Elastic constant C13, shear modulus and elastic constant C33 of selected crystals of four elements

The elastic constant C13, shear modulus and elastic constant C33 of 19 crystals of four elements were determined by PET-OMat-S calculations in UPET and are presented below.

```
crystal             C13 (GPa)  shear modulus (GPa)  C33 (GPa)
Li2TaAsO6 (P4/m)           59               111.37     433.03
NbWSi3Ge (P4mm)            95               127.80     376.84
Al3CoPtRu (P4mm)          124                87.06     320.12
ZrTa2Nb2N5 (R-3m)         253                78.17     316.86
Ni2Pd2SiGe (P4mm)         128                54.13     295.87
CoNi2PtSi2 (P3m1)         148                57.00     264.47
ZrTi6CrC4 (P-6m2)          86                44.51     219.57
Co2NiPtSi8 (R3m)          113                47.38     212.13
Al4CoCu2Ir (P4mm)         124                70.43     202.37
MnFeCoNi (P4mm)            45                98.86     195.64
GaTlCo4Re2 (R-3m)         124                47.74     188.04
Li2CoCuO4 (I-4m2)          72                73.91     154.69
Al2Ga2InP5 (R3m)           37                43.60     154.57
AlGa5Sb3P3 (R3)            26                29.60     124.56
Be4CdSe3S2 (I-4m2)         52                40.93     123.24
Y2MnNiPb2 (P-4m2)          52                29.78     118.83
GdYPt2Sn2 (R3m)            78                17.67     104.46
LiCrSeS (R3m)              25                31.73      84.57
Mg4ZnCd3Te8 (R3m)          23                12.80      58.53
```

The shear modulus ranges from 12.80 GPa for Mg4ZnCd3Te8 to 127.80 GPa for NbWSi3Ge. In general, the shear modulus is higher where the elastic constant C33 is higher, although the relation is not strict. A counterexample is given by Ni2Pd2SiGe and MnFeCoNi. With an elastic constant C33 of 295.87 GPa, Ni2Pd2SiGe exceeds MnFeCoNi (195.64 GPa) in this respect, but its shear modulus, 54.13 GPa, is lower than the 98.86 GPa found for MnFeCoNi.